Sheets that contain oxygen: ionisation energy, minimum direct gap and electron affinity

Below are the ionisation energy, minimum direct gap and electron affinity of 7 sheets that contain oxygen. All values come from PBE calculations run in CP2K 2026.2. Geometries were taken from a prior relaxation with rev-vdW-DF2.

| crystal | form | ionisation energy (eV) | minimum direct gap (eV) | electron affinity (eV) |
|---|---|---|---|---|
| WO2F2 | single layer | 8.82 | 3.016 | 6.79 |
| CdMoTeO6 | 2 layers | 7.96 | 3.165 | 4.91 |
| NiPtO4 | 2 layers | 7.33 | 0.512 | 6.84 |
| WBr2O2 | 2 layers | 6.75 | 0.809 | 6.06 |
| WO2 | 3 layers | 6.24 | 1.670 | 5.08 |
| HfSnO3 | single layer | 5.47 | 3.996 | 1.80 |
| SnPbO2 | 2 layers | 4.18 | 1.949 | 2.86 |

A larger electron affinity is, as a rule, accompanied by a smaller minimum direct gap. Compare WO2F2 and WO2: the electron affinity is 6.79 eV for WO2F2 and 5.08 eV for WO2, while the minimum direct gap is 3.016 eV and 1.670 eV. So the crystal with the larger electron affinity here has the larger minimum direct gap. Of all entries, HfSnO3 has the largest minimum direct gap (3.996 eV) and NiPtO4 the smallest (0.512 eV).